Table of crystals that contain scandium with volume per atom, formation energy and minimum direct gap

For 16 crystals that contain scandium I calculated the volume per atom, formation energy and minimum direct gap with HSE06, using VASP 6.6.1, and collected the results in the table below.

| crystal | volume per atom (Å³) | formation energy (eV/atom) | minimum direct gap (eV) |
|---|---|---|---|
| ScAlN2 (P4/nmm) | 9.95 | -1.647 | 1.292 |
| ScAg2AsS4 (P2/m) | 19.22 | -0.697 | 1.475 |
| ScAuTe2 (R-3m) | 32.93 | -0.903 | 1.635 |
| ScAg2BiS4 (P2/m) | 21.03 | -0.798 | 2.225 |
| Sc2AgAsSe2 (I-4m2) | 28.02 | -1.147 | 2.424 |
| ScAuSe2 (R-3m) | 26.43 | -1.231 | 2.470 |
| ScInAg2S4 (P222_1) | 24.62 | -0.911 | 2.523 |
| ScGaAg2S4 (I-42m) | 23.04 | -0.928 | 2.536 |
| ScAuO2 (R-3m) | 13.91 | -2.363 | 2.998 |
| ScAuS2 (R-3m) | 23.00 | -1.380 | 3.125 |
| LaScAu2O4 (C2/m) | 16.54 | -2.282 | 3.381 |
| Sc2CdO4 (R3m) | 13.38 | -2.893 | 3.734 |
| BaSrScBiO6 (R3) | 14.23 | -2.514 | 3.759 |
| Sc2ZnO4 (R3m) | 12.32 | -3.043 | 4.663 |
| BaSrScSbO6 (R3) | 13.48 | -2.813 | 5.598 |
| ScAlO3 (R-3c) | 9.42 | -3.372 | 5.801 |

In this set, ScAuTe2 has the largest volume per atom, 32.93 Å³, and ScAlO3 the smallest, 9.42 Å³. On the whole, formation energy and volume per atom rise together here. Where the formation energy is higher, the volume per atom is usually larger as well. Compare ScAg2AsS4 with Sc2AgAsSe2. Although ScAg2AsS4 has the higher formation energy, -0.697 eV/atom against -1.147 eV/atom, its volume per atom of 19.22 Å³ is smaller than that of Sc2AgAsSe2, 28.02 Å³. A further case is ScAg2BiS4 against ScAuSe2. With -0.798 eV/atom against -1.231 eV/atom, ScAg2BiS4 has the higher formation energy, but its volume per atom is smaller: 21.03 Å³ against 26.43 Å³.